## Computed linear thermal expansion coefficient at 300 K and Young's modulus of selected crystals of space group Pm-3m

The linear thermal expansion coefficient at 300 K and Young's modulus of 8 crystals of space group Pm-3m are given in the table below. None of these values is measured: each was calculated with PET-OMAD-S in UPET.

```
crystal,linear thermal expansion at 300 K (×10⁻⁶/K),Young's modulus (GPa)
TiNb3C4,7.7,381.6
Ca3CdO4,12.7,173.2
SrCa3F8,19.7,105.9
Sr3CaF8,19.5,95.1
Ca4Se3S,16.3,84.5
Ba3SrF8,21.3,63.5
LaPb3S4,18.0,48.5
CsRb3F4,34.9,34.7
```

The linear thermal expansion coefficient at 300 K ranges from 7.7 ×10⁻⁶/K for TiNb3C4 up to 34.9 ×10⁻⁶/K for CsRb3F4. In most cases a larger linear thermal expansion coefficient at 300 K goes with a lower Young's modulus. SrCa3F8 goes against this. Its linear thermal expansion coefficient at 300 K is larger than that of Ca4Se3S (19.7 ×10⁻⁶/K against 16.3 ×10⁻⁶/K), yet its Young's modulus is higher (105.9 GPa against 84.5 GPa). If the table is split into the 4 crystals that contain fluorine and the remainder, the mean linear thermal expansion coefficient at 300 K is 23.9 ×10⁻⁶/K for the first group and 13.7 ×10⁻⁶/K for the second.